# Films with (110) faces: band gap, mean nearest-neighbour distance and electron affinity

We ran PBEsol calculations in the unnamed code for 11 films with (110) faces and report their band gap, mean nearest-neighbour distance and electron affinity in the following table.

```
crystal          crystal structure                     film  band gap (eV)  mean nearest-neighbour distance (Å)  electron affinity (eV)
Al7Sb2As5(110)                   –  14 Å, Sb at the surface           0.22                                 2.46                     4.5
PbSe(110)                rock salt                   17.5 Å           0.63                                 2.91                     4.1
ThBaTe4(110)                  C2/m                   11.4 Å           1.16                                 3.06                     3.7
AgGaS2(110)                  I-42d                   14.0 Å           1.50                                 2.31                     4.4
SrCaTe2(110)                P4/mmm                    9.7 Å           1.70                                 3.17                     2.8
Ca2Ti2MnO8(110)               C2/m                   10.4 Å           1.78                                 1.92                     3.6
MgZnTe2(110)                 I-42d                    6.7 Å           1.84                                 2.62                     3.6
CaS(110)                 rock salt                   10.0 Å           1.87                                 2.75                     2.5
Ti3Pb2O8(110)                 C2/m                   16.0 Å           1.93                                 1.96                     3.3
Ba2YNbO6(110)                Fm-3m                    6.0 Å           2.41                                 2.10                     2.6
Sc2Si2O7(110)                 C2/m                   10.1 Å           4.24                                 1.71                     3.0
```

As a rule, the band gap tends to be smaller where the electron affinity is larger. An example that does not fit is Sc2Si2O7(110), whose electron affinity (3.0 eV) is larger than that of CaS(110) (2.5 eV), although its band gap (4.24 eV) is larger than that of CaS(110) (1.87 eV). At the top of the range in electron affinity sits Al7Sb2As5(110) with 4.5 eV, and at the bottom CaS(110) with 2.5 eV.